Calculated density and volume per atom of crystals that contain silicon

For 11 crystals that contain silicon, the density and volume per atom were calculated with PBE, using VASP. The values are collected below. The mean atomic mass is not a calculated result. It follows directly from the formula.

\begin{tabular}{lrrrr}
\hline
crystal & structure & density (g/cm³) & volume per atom (Å³) & mean atomic mass (u) \\
\hline
Hf4Si & P6/mmm & 7.53 & 32.75 & 148.41 \\
Ti2SiTe2 & P3m1 & 5.58 & 22.55 & 75.80 \\
Ti2NiSi3 & Pmmn & 4.77 & 13.84 & 39.78 \\
Si3Sb2 & R-3c & 4.25 & 25.63 & 65.55 \\
Nb2SiO2 & F222 & 3.90 & 20.91 & 49.18 \\
Si3C4 & Im-3m & 3.30 & 9.50 & 18.90 \\
TiSi2 & P4mm & 3.24 & 17.79 & 34.68 \\
Si2N & Pn-3m & 3.14 & 12.36 & 23.39 \\
AlSi3 & I4/mmm & 3.11 & 14.86 & 27.81 \\
MoSi6 & Fm-3m & 3.01 & 20.87 & 37.78 \\
SiC5 & F-43m & 2.56 & 9.52 & 14.69 \\
\hline
\end{tabular}

No crystal here has a density above that of Hf4Si, which is 7.53 g/cm³, and none has one below that of SiC5, which is 2.56 g/cm³. As a tendency, the crystals with the higher densities are also those with the higher mean atomic masses, with some exceptions. This does not hold for Si3C4 against MoSi6. With 3.30 g/cm³ its density is higher than the 3.01 g/cm³ of MoSi6, but its mean atomic mass is lower: 18.90 u compared with 37.78 u. The density of MoSi6 is lower than that of Si3C4 even though its atoms are heavier. The reason is that they take up more room, 20.87 Å³ per atom against 9.50 Å³. Density is mean atomic mass divided by volume per atom, so the extra volume more than offsets the extra mass.